The table lists 9 crystals of four elements. For each one it gives the degree of spin polarisation near the Fermi level, Fermi velocity and net spin moment per atom. All values were calculated with PBE in VASP 6.6.1.

| crystal | degree of spin polarisation (%) | mean Fermi velocity (×10⁵ m/s) | net moment per atom (μB) |
|---|---|---|---|
| FeCuSO (P3m1) | 48.13 | 1.770 | 1.09 |
| MnPdPtRu (Pmmm) | 30.63 | 3.314 | 0.72 |
| MnFeCoNi (P4mm) | 66.57 | 2.435 | 2.17 |
| CrInCN (P4/mmm) | 52.35 | 3.767 | 0.61 |
| MnFeCoNi (P2/m) | 9.12 | 2.150 | 1.39 |
| MnGaFePt (F-43m) | 53.91 | 1.845 | 1.05 |
| TiMnBiAs (P3m1) | 6.86 | 3.173 | 0.88 |
| AlInCoCu (P4mm) | 0.73 | 6.220 | 0.14 |
| MnAlInCu (P4mm) | 5.66 | 4.300 | 0.65 |

The Fermi velocity ranges from 1.770 ×10⁵ m/s for FeCuSO up to 6.220 ×10⁵ m/s for AlInCoCu. Sort the crystals by net spin moment per atom, and the Fermi velocity mostly falls as you go. The tendency does not hold for MnFeCoNi (P4mm) and FeCuSO. With 2.17 μB against 1.09 μB, MnFeCoNi (P4mm) has the larger net spin moment per atom, but with 2.435 ×10⁵ m/s against 1.770 ×10⁵ m/s, its Fermi velocity is higher. These are calculated results. They do not show whether all of the crystals can be made, and some of them exist only on paper.